The table lists the effective hole mass and density of 14 crystals that contain sulfur, calculated with PBEsol in GPAW.

| crystal | structure | hole mass (mₑ) | density (g/cm³) |
|---|---|---|---|
| LiY3Te2S3 | P-62m | 0.6 | 3.07 |
| YCuS2 | R-3m | 0.6 | 3.63 |
| MgCuAgSiS4 | I-4 | 0.6 | 3.71 |
| AlGaIn2S6 | P-6m2 | 0.8 | 4.15 |
| MgPbS2 | P3m1 | 0.6 | 4.43 |
| ZrHfTiSiS8 | I-4 | 0.6 | 4.44 |
| GaInS3 | R3c | 0.6 | 4.69 |
| ZnCd2S3 | P3m1 | 0.3 | 4.70 |
| ZnCo2S4 | spinel | 2.0 | 4.83 |
| ZrHf2TiS8 | I-4 | 0.5 | 5.29 |
| TaCu3SeS3 | R3m | 0.7 | 5.50 |
| Cd4Te2SeS | Pmm2 | 0.1 | 5.67 |
| Ba2SrSO6 | Fm-3m | 1.9 | 6.01 |
| Mg2Pb3SeS4 | Imm2 | 0.4 | 6.30 |

Of the crystals listed, Mg2Pb3SeS4 has the highest density (6.30 g/cm³) and LiY3Te2S3 the lowest density (3.07 g/cm³). In these data, the effective hole mass gives no clear indication of the density. For the 3 crystals that contain selenium, the mean density is 5.82 g/cm³. For the remaining crystals it is 4.45 g/cm³.